### Maximum shift of a host atom and defect formation energy across point defects in crystals that contain iridium

The numbers in this table are calculated, not measured: maximum shift of a host atom and defect formation energy for 10 point defects in crystals that contain iridium, from PBEsol runs in VASP 6.6.1.

```
crystal     crystal structure                                            defect  max. shift of a host atom (Å)  defect formation energy (eV)
Ir                        hcp                 Ir interstitial, cell of 37 atoms                            1.1                        10.171
TiIrSi                   Pnma               Si-on-Ir antisite, cell of 24 atoms                            0.1                         1.597
Zr2Ir                  I4/mcm                 Ir interstitial, cell of 25 atoms                            0.4                         2.447
IrSb3                    Im-3                      Sb vacancy, cell of 31 atoms                            0.4                         3.862
Lu2AgIrBi2                R3m               Lu-on-Ag antisite, cell of 24 atoms                            0.3                         2.630
Hf2IrRe               Heusler               Ir-on-Re antisite, cell of 32 atoms                            0.0                        -0.623
IrRuW2O8                 Cmm2  Ru-on-W antisite (site 2 of 2), cell of 24 atoms                            0.1                         2.390
AlIr                CsCl type                  H interstitial, cell of 33 atoms                            0.2                         1.520
IrRuO4                P-42_1m               Ru-on-Ir antisite, cell of 24 atoms                            0.0                        -0.759
LiBeCuIr                F-43m               Li-on-Be antisite, cell of 32 atoms                            0.1                         1.390
```

Maximum shift of a host atom and defect formation energy tend to go up together here: where the maximum shift of a host atom is larger, the defect formation energy is mostly higher as well. Not every pair follows it. For the H interstitial in AlIr the maximum shift of a host atom is 0.2 Å and for the Ru-on-W antisite in IrRuW2O8 it is 0.1 Å, but the defect formation energy of the H interstitial in AlIr (1.520 eV) is lower than that of the Ru-on-W antisite in IrRuW2O8 (2.390 eV). Defect energies are for neutral defects, with atoms exchanged with the pure elements.